Crystals with the cubic perovskite structure that contain chlorine: maximum zone-centre phonon frequency without LO shift, lattice parameter a, elastic constant C11 and Debye temperature

Using PBEsol as implemented in GPAW, the maximum zone-centre phonon frequency without LO shift, lattice parameter a, elastic constant C11 and Debye temperature were calculated for 6 crystals with the cubic perovskite structure that contain chlorine. The results are shown below.

```
crystal  max. phonon at Γ, no LO shift (cm⁻¹)   a (Å)  C11 (GPa)  elastic Debye temperature (K)
CsSnCl3                                 81.29  5.4948      60.15                         181.05
CsGeCl3                                114.50  5.1976      67.99                         234.82
KPbCl3                                 137.62  5.5830      60.87                         165.43
CsGaCl3                                179.42  5.0957      59.02                         232.62
CsHgCl3                                225.01  5.2766      57.15                         169.70
CsCdCl3                                235.67  5.1968      65.42                         218.17
```

Crystals with a larger lattice parameter a mostly have a lower Debye temperature. A case that runs against it is CsSnCl3, whose lattice parameter a of 5.4948 Å exceeds the 5.2766 Å of CsHgCl3, while its Debye temperature of 181.05 K is higher than the value for CsHgCl3, 169.70 K. Of the crystals in the table, CsGeCl3 has the highest Debye temperature, 234.82 K, and KPbCl3 the lowest, 165.43 K.